### Elastic constant C44 and birefringence for a set of crystals of four elements

In the following table, 10 crystals of four elements are compared by their elastic constant C44 and birefringence, each value calculated with PBEsol in VASP.

| crystal | structure | C44 (GPa) | birefringence, extraordinary less ordinary index |
|---|---|---|---|
| Na2CuPS4 | I-4 | 19.14 | −0.10 |
| Ba2ZrTiO6 | P4mm | 92.36 | −0.09 |
| Ti2SnPbO6 | P4mm | 41.57 | −0.07 |
| ScAl2GaN4 | R-3m | 146.97 | −0.05 |
| CsKHCl | P4mm | 3.30 | −0.04 |
| MgTiGaIr | F-43m | 116.19 | 0.00 |
| BaSrZr2O6 | P4/mmm | 77.52 | 0.00 |
| BaCaHf2O6 | P4/mmm | 66.94 | 0.00 |
| NaMg2AlSe4 | I-42m | 20.59 | 0.02 |
| Li2CuPS4 | I-4 | 30.12 | 0.15 |

At one end of the range lies ScAl2GaN4, with an elastic constant C44 of 146.97 GPa. At the other lies CsKHCl, with 3.30 GPa. As far as this table shows, the birefringence cannot be told from the elastic constant C44. It should be kept in mind that such calculations say nothing about whether every one of these crystals can be made. Some exist only on paper.